# Overview of crystals that contain bismuth with calculated density and mean nearest-neighbour distance

This table gives calculated values, not measured ones: the density and mean nearest-neighbour distance of 13 crystals that contain bismuth, obtained with MACE-MPA-0 in MACE 0.3.16. The mean atomic mass column derives from the formula of each crystal, not from the calculations.

| crystal | density (g/cm³) | mean atomic mass (u) | mean nearest-neighbour distance (Å) |
|---|---|---|---|
| InBiH6 (P4/mmm) | 4.20 | 41 | 1.9680 |
| LaAl2BiO6 (P-3m1) | 6.17 | 50 | 1.9754 |
| MnBiO3 (P4mm) | 8.10 | 62 | 2.0652 |
| Bi2O3 (P4_2/mcm) | 8.73 | 93 | 2.3716 |
| La3BiCl4O4 (I4mm) | 5.82 | 69 | 2.6169 |
| Al2In2Bi3P (Pmm2) | 6.04 | 118 | 2.6406 |
| Mn3Cr3Bi2 (P-6m2) | 9.21 | 92 | 2.6758 |
| AuPdSnBi (P3m1) | 11.16 | 158 | 2.7930 |
| LaBiS3 (P3m1) | 5.61 | 89 | 2.8249 |
| LuYBiAs (R3m) | 8.35 | 137 | 2.9500 |
| Sn3Bi2 (Pn-3m) | 6.50 | 155 | 3.1791 |
| SmBi (rock salt) | 8.91 | 180 | 3.2229 |
| Sr4BiSb (Fmm2) | 4.88 | 114 | 3.4401 |

Crystals with a higher mean atomic mass mostly have a larger mean nearest-neighbour distance as well. AuPdSnBi departs from this tendency: its mean atomic mass is higher than that of Sr4BiSb (158 u against 114 u), yet its mean nearest-neighbour distance is smaller (2.7930 Å against 3.4401 Å). InBiH6 marks the lower end of the mean nearest-neighbour distance values with 1.9680 Å, and Sr4BiSb the upper end with 3.4401 Å.